### Computed maximum zone-centre phonon frequency without LO shift, volume per atom and minimum optical phonon frequency for crystals that contain nitrogen

The following table summarizes the maximum zone-centre phonon frequency without LO shift, volume per atom and minimum optical phonon frequency of 6 crystals that contain nitrogen, as calculated with VASP at the vdW-DF-cx level. The values of the mean atomic mass follow from the formula of each crystal and are not computed quantities.

```
crystal,structure,"max. phonon at Γ, no LO shift (cm⁻¹)",volume per atom (Å³),min. optical phonon at Γ (cm⁻¹),mean atomic mass (u)
BN,P6_3/mmc,1348.26,8.822,40.11,12.4
InN,wurtzite,556.52,15.627,81.15,64.4
MoN,WC type,510.07,9.966,507.57,55.0
NbN,WC type,551.69,10.713,525.21,53.5
TaN,WC type,557.12,10.728,531.94,97.5
VN,WC type,607.62,8.408,578.43,32.5
```

In most cases, the mean atomic mass is higher where the volume per atom is larger. Contrary to this tendency, BN has a larger volume per atom than VN (8.822 Å³ against 8.408 Å³), while its mean atomic mass is lower (12.4 u against 32.5 u). For NbN and TaN, the volume per atom is practically identical, at 10.713 Å³ and 10.728 Å³, whereas the mean atomic mass differs markedly, at 53.5 u and 97.5 u.